Below are 6 crystals that contain thallium. For each, the table gives band gap and effective hole mass, calculated with PBE in FLEUR. Structure relaxation was done separately, with r2SCAN.

| crystal | band gap (eV) | hole mass (mₑ) |
|---|---|---|
| TlBiS2 (R-3m) | 0.5 | 0.225 |
| TlAg3Se2 (C2/m) | 0.4 | 0.260 |
| InTlS2 (R-3m) | 0.7 | 0.266 |
| ScTlSe2 (R-3m) | 0.6 | 0.240 |
| TlCl (rock salt) | 2.4 | 0.469 |
| YTlS2 (R-3m) | 1.5 | 0.343 |

Effective hole mass and band gap tend to move together. Where the effective hole mass is larger, the band gap is mostly larger. TlAg3Se2 goes against this. Its effective hole mass is larger than that of TlBiS2, 0.260 mₑ against 0.225 mₑ. Yet its band gap is smaller: 0.4 eV against 0.5 eV. Effective hole mass spans from 0.225 mₑ for TlBiS2 to 0.469 mₑ for TlCl. So TlCl has the largest effective hole mass and TlBiS2 the smallest effective hole mass.